The table below holds calculated values of density of states near the Fermi level and defect formation energy for 12 nitrogen vacancies. All of them come from PBEsol runs in Quantum ESPRESSO.

\begin{tabular}{lrrrr}
\hline
crystal & crystal structure & defect & DOS within 0.4 eV of the Fermi level (states/eV per atom) & defect formation energy (eV) \\
\hline
Ti3AlN4 & P3m1 & N vacancy (site 3 of 4), cell of 31 atoms & 0.55 & 4.3 \\
Ti2NO & R-3m & N vacancy, cell of 27 atoms & 0.52 & 4.0 \\
HfTi4N5 & C2/m & N vacancy (next to 1 Hf and 5 Ti), cell of 29 atoms & 0.41 & 3.1 \\
Zr2HfTiN4 & I4/mmm & N vacancy (next to 2 Hf, 2 Ti and 2 Zr), cell of 31 atoms & 0.38 & 3.3 \\
HfTiN2 & P2/m & N vacancy (site 2 of 4), cell of 23 atoms & 0.38 & 3.2 \\
ZrTiN2 & R-3m & N vacancy (next to 6 Zr), cell of 31 atoms & 0.37 & 3.4 \\
Zr2HfN3 & Cmcm & N vacancy (next to 2 Hf and 4 Zr), cell of 23 atoms & 0.34 & 3.5 \\
HfTaCN & R3m & N vacancy, cell of 27 atoms & 0.32 & 2.6 \\
Zr2Hf3N5 & Immm & N vacancy (site 3 of 3), cell of 29 atoms & 0.30 & 3.4 \\
TaW2CN2 & P3m1 & N vacancy (next to 3 Ta and 3 W), cell of 23 atoms & 0.30 & 3.0 \\
Ga2PN & P3m1 & N vacancy, cell of 35 atoms & 0.15 & 1.7 \\
Ga3PN2 & P3m1 & N vacancy (site 1 of 4), cell of 35 atoms & 0.14 & 1.9 \\
\hline
\end{tabular}

The table shows a tendency for the defect formation energy to increase with the density of states near the Fermi level. The N vacancy in HfTi4N5 breaks the pattern relative to the N vacancy in Zr2HfN3. Its density of states near the Fermi level is higher (0.41 states/eV per atom against 0.34 states/eV per atom), and still its defect formation energy is lower (3.1 eV against 3.5 eV). We split the table: the 6 crystals that contain titanium average 0.43 states/eV per atom in density of states near the Fermi level, the others 0.26 states/eV per atom. The N vacancy in Ti3AlN4 has the highest density of states near the Fermi level in the table, 0.55 states/eV per atom, and the N vacancy in Ga3PN2 the lowest, 0.14 states/eV per atom.

We treat the defects as neutral and take the pure elements as the source and sink of exchanged atoms.